The following table summarizes the gap between filled and empty levels and change in volume per atom of 13 point defects in crystals that contain oxygen, as calculated with the unnamed plane-wave code at the r2SCAN+rVV10 level.

```
crystal    crystal structure                      defect  gap between filled and empty levels (eV)  change in volume (%)
PbTiO3                  P4mm  Sr-doped, cell of 40 atoms                                     0.000                 8.757
Si2N2O                Cmc2_1                    12.5% Ru                                     1.376                 3.520
SiO2                P4_2/mnm  Pt-doped, cell of 48 atoms                                     3.518                 2.484
LuScAl2O6              P-3m1   F-doped, cell of 30 atoms                                     0.000                 1.092
LiO                 P6_3/mmc  Zn-doped, cell of 72 atoms                                     0.152                 1.066
In2Ge2O7               Fd-3m   B-doped, cell of 44 atoms                                     0.099                 0.470
PbO2                    Pbcn  In-doped, cell of 24 atoms                                     0.000                 0.438
WO3                   P6/mmm                    11.1% Ag                                     0.000                 0.028
KLi4NbO5                 P-1  Mo-doped, cell of 44 atoms                                     0.977                -0.218
LiNbO3                   R3c                    12.5% Si                                     0.077                -0.433
CuSiO3                  Pmma                    12.5% Al                                     0.000                -0.600
ScNbO4                  P2/c   V-doped, cell of 48 atoms                                     2.956                -1.088
SrWO4                 I4_1/a                      25% Lu                                     0.048                -6.117
```

For the crystals in the table, the change in volume per atom gives no clear indication of the gap between filled and empty levels. The largest change in volume per atom in the table is found for Sr-doped PbTiO3 (8.757 %), and the smallest for SrWO4 with 25% Lu (-6.117 %).